### Table of density and volume per atom for crystals that contain palladium

The table below lists the density and volume per atom of 8 crystals that contain palladium, which I calculated with r2SCAN+SOC in the unnamed plane-wave code. Mean atomic masses are taken from the formulas, not from the calculations.

```
crystal	density (g/cm³)	volume per atom (Å³)	mean atomic mass (u)
PdPt3 (I4/mmm)	18.939	15.16	173
PdTe2 (Pa-3)	8.095	24.73	121
Ag3Pd (I4/mmm)	10.767	16.58	108
Pd5Mo (P-62m)	11.714	14.84	105
PdSe2 (Pa-3)	7.237	20.22	88
CsKPdBr4 (Pmmm)	3.685	38.50	85
Y3Zn2Pd (P4/mmm)	6.294	22.16	84
PdS2 (Pa-3)	5.444	17.34	57
```

Crystals with a higher density tend to have a smaller volume per atom, though not in every case. An example against the trend: PdTe2 has a higher density than PdS2, 8.095 g/cm³ compared with 5.444 g/cm³, and still a larger volume per atom, 24.73 Å³ compared with 17.34 Å³. The higher density of PdTe2 comes from its heavier atoms. Its mean atomic mass is 121 u, compared with 57 u for PdS2, and that outweighs its larger volume per atom. I see a steady increase of the volume per atom in PdS2 17.34 Å³, PdSe2 20.22 Å³, PdTe2 24.73 Å³, where one element moves down its group from one crystal to the next.